### Mean nearest-neighbour distance and surface energy for a set of films that contain vanadium

Listed below are 11 films that contain vanadium together with their mean nearest-neighbour distance and surface energy, as calculated in the chgnet package at the CHGNet 0.3.0 level.

| crystal | crystal structure | film | mean nearest-neighbour distance (Å) | surface energy (J/m²) |
|---|---|---|---|---|
| VPd3(100) | I4/mmm | 7.6 Å | 2.5994 | 1.02 |
| VSi2(0001) | P6_422 | 10.5 Å | 2.4828 | 0.83 |
| VMn2Si(110) | Heusler | 7.9 Å | 2.3601 | 1.39 |
| VF2(001) | rutile | 4.9 Å | 2.0311 | 0.79 |
| Ca2VN3(001) | C2/c | 5.7 Å | 1.9780 | 0.59 |
| Li2VAlO4(100) | Pmmn | 4.0 Å | 1.8681 | 0.40 |
| BiVO4(100) | P4/nbm | 8.4 Å | 1.8597 | 0.18 |
| GdVO4(110) | I4_1/amd | 7.7 Å | 1.8374 | 0.56 |
| NaVO3(001) | C2/c | 8.4 Å | 1.8364 | 0.29 |
| MgV2O6(010) | C2/m | 3.5 Å | 1.7541 | 0.24 |
| V2O5(010) | Pmmn | 17.5 Å | 1.7281 | 0.46 |

- For the surface energy, the extremes are VMn2Si(110) (1.39 J/m²) and BiVO4(100) (0.18 J/m²), the former being the highest and the latter the lowest.
- As a general trend, a crystal with a larger mean nearest-neighbour distance tends to have a higher surface energy too.
- One case running against this is BiVO4(100), whose mean nearest-neighbour distance (1.8597 Å) exceeds that of V2O5(010) (1.7281 Å) while its surface energy (0.18 J/m²) is lower than that of V2O5(010) (0.46 J/m²).
- The 6 crystals that contain oxygen have a mean surface energy of 0.35 J/m², the others a mean of 0.92 J/m².